## Crystals that contain silicon and their effective electron mass, effective hole mass and band gap

Below are effective electron mass, effective hole mass and band gap of 6 crystals that contain silicon, calculated with WC using Elk 10.4.9. Before these calculations, all structures had been relaxed with PBEsol. The mean atomic mass is not a calculated result. It follows from the formula. Band gaps from WC usually come out smaller than in measurements.

| crystal | electron mass (mₑ) | hole mass (mₑ) | mean atomic mass (u) | band gap (eV) |
|---|---|---|---|---|
| ZnSiN2 (R-3m) | 0.43 | 0.7 | 30 | 2.239 |
| ZrSiC2 (P6_3mc) | 0.46 | 0.7 | 36 | 0.780 |
| SiGe (zinc blende) | 0.26 | 0.1 | 50 | 0.480 |
| HfSiC2 (P6_3mc) | 0.48 | 1.1 | 58 | 0.957 |
| SiSn (zinc blende) | 0.13 | 0.1 | 73 | 0.447 |
| HfNiSi (half-Heusler) | 0.62 | 0.7 | 88 | 0.730 |

- Effective electron mass ranges from 0.13 mₑ for SiSn up to 0.62 mₑ for HfNiSi.
- Crystals with a larger effective electron mass mostly have a larger effective hole mass as well.
- HfNiSi and HfSiC2 go against this: HfNiSi has the larger effective electron mass of the two (0.62 mₑ against 0.48 mₑ), yet its effective hole mass is smaller, 0.7 mₑ against 1.1 mₑ.